We ran LDA calculations in SIESTA 5.4.2 for 8 magnesium vacancies. The table gives the resulting maximum atomic spin moment and maximum gap near the Fermi level for each of them. The crystal structures had been relaxed with PBEsol before these calculations.

| crystal | crystal structure | defect | max. spin moment of an atom (μB) | max. gap near the Fermi level (eV) |
|---|---|---|---|---|
| Mg2SiGeO6 | R3 | Mg vacancy (site 1 of 2), cell of 39 atoms | 0.3 | 4.279 |
| MgI2 | – | Mg vacancy, sheet, cell of 35 atoms | 0.2 | 3.451 |
| MgZnSi2N4 | Pc | Mg vacancy, cell of 31 atoms | 0.4 | 3.316 |
| Mg3Zn2O5 | R-3m | Mg vacancy (site 2 of 2), cell of 39 atoms | 0.2 | 2.855 |
| Mg2Ga3InO8 | R-3m | Mg vacancy, cell of 27 atoms | 0.4 | 2.588 |
| Mg5ZnS6 | Cmmm | Mg vacancy (site 3 of 3), cell of 23 atoms | 0.0 | 1.928 |
| Mg2Pd3O8 | P6_3mc | Mg vacancy (6-fold site), cell of 25 atoms | 0.2 | 0.697 |
| MgZnCd2O4 | Amm2 | Mg vacancy, cell of 31 atoms | 0.4 | 0.351 |

Looking at the maximum gap near the Fermi level column, the values range from 0.351 eV for the Mg vacancy in MgZnCd2O4 up to 4.279 eV for the Mg vacancy in Mg2SiGeO6. The maximum gap near the Fermi level does not follow the maximum atomic spin moment in any clear way in this set.